### Calculated effective electron mass, density and band gap of crystals of space group Cm

The effective electron mass, density and band gap reported here for 16 crystals of space group Cm are calculated values. I obtained them with PBE, as implemented in VASP 6.6.1, and list them in the table.

<table>
<tr><th>crystal</th><th>electron mass (mₑ)</th><th>density (g/cm³)</th><th>band gap (eV)</th></tr>
<tr><td>KTlAg6Se4</td><td>0.235</td><td>6.739</td><td>0.39</td></tr>
<tr><td>KNaAg2Se2</td><td>0.196</td><td>4.369</td><td>0.47</td></tr>
<tr><td>LuTa2BiSe8</td><td>0.371</td><td>6.539</td><td>0.52</td></tr>
<tr><td>LuTa2AlSe8</td><td>0.634</td><td>6.172</td><td>0.53</td></tr>
<tr><td>Al2InSbAs2</td><td>0.053</td><td>4.432</td><td>0.58</td></tr>
<tr><td>SiGe2PbS5</td><td>0.530</td><td>4.341</td><td>0.62</td></tr>
<tr><td>VMn2BiO7</td><td>0.979</td><td>5.780</td><td>0.63</td></tr>
<tr><td>ScAl3In4N8</td><td>0.165</td><td>5.293</td><td>0.98</td></tr>
<tr><td>MnCdS2</td><td>0.244</td><td>4.075</td><td>1.22</td></tr>
<tr><td>YSc2In3N6</td><td>0.198</td><td>6.543</td><td>1.41</td></tr>
<tr><td>Al2Ga5InN8</td><td>0.177</td><td>5.459</td><td>1.63</td></tr>
<tr><td>AlGa4N5</td><td>0.180</td><td>5.411</td><td>1.96</td></tr>
<tr><td>Nb2O5</td><td>2.500</td><td>4.803</td><td>2.53</td></tr>
<tr><td>Lu3GaO6</td><td>0.401</td><td>8.314</td><td>2.98</td></tr>
<tr><td>Si2Ge2SN4O</td><td>0.390</td><td>3.748</td><td>3.32</td></tr>
<tr><td>ScAl2N3</td><td>0.341</td><td>3.303</td><td>3.48</td></tr>
</table>

The effective electron mass ranges from 0.053 mₑ for Al2InSbAs2 to 2.500 mₑ for Nb2O5. Across this set, the effective electron mass does not follow the band gap in any clear way. Splitting the table, the 4 crystals that contain oxygen average 1.067 mₑ in effective electron mass, while the others average 0.277 mₑ.